Calculation record: volume per atom and density of crystals that contain sodium

Calculations with PBE+D3(BJ) in VASP 6.6.1 gave the volume per atom and density of 20 crystals that contain sodium, which the table reports. The mean atomic mass follows from the chemical formula and is not a result of the calculations.

| crystal | structure | mean atomic mass (u) | volume per atom (Å³) | density (g/cm³) |
|---|---|---|---|---|
| NaH12BrO6 | P1 | 11 | 14.6 | 1.20 |
| NaH | CsCl type | 12 | 12.2 | 1.64 |
| NaH | rock salt | 12 | 13.1 | 1.52 |
| NaCN | Imm2 | 16 | 15.8 | 1.72 |
| NaF | rock salt | 21 | 12.3 | 2.83 |
| Na2F | P-1 | 22 | 18.9 | 1.91 |
| Na2F | CdI2 type | 22 | 18.9 | 1.90 |
| Na2S | antifluorite | 26 | 22.3 | 1.94 |
| NaCl | P-1 | 29 | 21.7 | 2.24 |
| NaCl | CsCl type | 29 | 20.3 | 2.39 |
| NaCl | rock salt | 29 | 21.8 | 2.23 |
| K16Na | Pmm2 | 38 | 67.3 | 0.94 |
| Na3TeH | Pm-3m | 40 | 20.0 | 3.28 |
| NaSrHfNbO6 | F-43m | 48 | 13.2 | 6.03 |
| NaSe4 | Pmmm | 68 | 24.2 | 4.64 |
| NaI | I4_1/amd | 75 | 34.9 | 3.57 |
| NaI | Cmmm | 75 | 33.2 | 3.75 |
| NaI4 | P4/mmm | 106 | 40.1 | 4.40 |
| NaTe4 | P4/mmm | 107 | 34.4 | 5.16 |
| NaBi | P4/mmm | 116 | 27.2 | 7.08 |

In most cases, a larger volume per atom goes with a higher mean atomic mass. The tendency does not hold for Na2S compared with NaSrHfNbO6. Although the volume per atom of Na2S is larger, at 22.3 Å³ against 13.2 Å³, its mean atomic mass of 26 u is lower than the 48 u of NaSrHfNbO6.